Listed here are 10 films that contain rubidium together with their band gap, ionisation energy, electron affinity and surface energy, as calculated in VASP at the PBEsol level.

```
crystal,crystal structure,film,band gap (eV),ionisation energy (eV),electron affinity (eV),surface energy (J/m²)
CsRbO2(100),Imm2,6.3 Å,0.7,1.976,1.3,0.412
Rb4PdPtC4(11-20),P-3m1,8.0 Å,0.8,2.594,1.8,0.369
Rb2Se(111),antifluorite,4.6 Å,1.7,3.051,1.3,0.154
Rb2CaH4(001),I4/mmm,21.9 Å,3.0,4.019,1.0,0.141
RbGdS2(11-20),R-3m,8.1 Å,1.7,4.382,2.7,0.634
RbInS2(110),I-42d,5.2 Å,2.7,4.904,2.2,0.171
RbBr(110),CsCl type,14.4 Å,3.7,5.256,1.6,0.170
RbCl(110),CsCl type,13.7 Å,4.3,5.493,1.2,0.192
Rb2IBr(110),P4/mmm,10.6 Å,4.0,5.710,1.7,0.085
Rb2TiCl6(111),Fm-3m,5.7 Å,2.3,6.735,4.4,0.070
```

In terms of band gap, RbCl(110) comes top with 4.3 eV and CsRbO2(100) bottom with 0.7 eV. On the whole, the band gap tends to be larger where the ionisation energy is higher. Rb2TiCl6(111) and RbBr(110) run against this trend. The ionisation energy of Rb2TiCl6(111) is higher (6.735 eV versus 5.256 eV), while its band gap is smaller (2.3 eV versus 3.7 eV).